The table lists the melting point, formation energy, density and lattice parameter a of 8 crystals with the cubic Laves structure, as calculated with r2SCAN in VASP 6.6.1. Melting points come from a machine-learned potential, with a correction to r2SCAN.

| crystal | melting point (K) | formation energy (eV/atom) | density (g/cm³) | a (Å) |
|---|---|---|---|---|
| YIr2 | 2581 | -0.902 | 14.62 | 7.55 |
| YAl2 | 1842 | -0.595 | 3.92 | 7.85 |
| LaAl2 | 1627 | -0.549 | 4.78 | 8.12 |
| SrPd2 | 1516 | -0.666 | 8.19 | 7.87 |
| CaPd2 | 1505 | -0.720 | 7.42 | 7.68 |
| CaAl2 | 1437 | -0.360 | 2.45 | 7.99 |
| ZrZn2 | 1375 | -0.323 | 7.44 | 7.34 |
| LaMg2 | 1099 | -0.156 | 3.68 | 8.78 |

Among the listed crystals, the formation energy is highest for LaMg2, at -0.156 eV/atom, and lowest for YIr2, at -0.902 eV/atom. Crystals with a higher melting point tend to have a lower formation energy. An exception is found for YAl2 and CaPd2: the melting point of YAl2 is higher (1842 K against 1505 K), yet its formation energy is higher (-0.595 eV/atom against -0.720 eV/atom).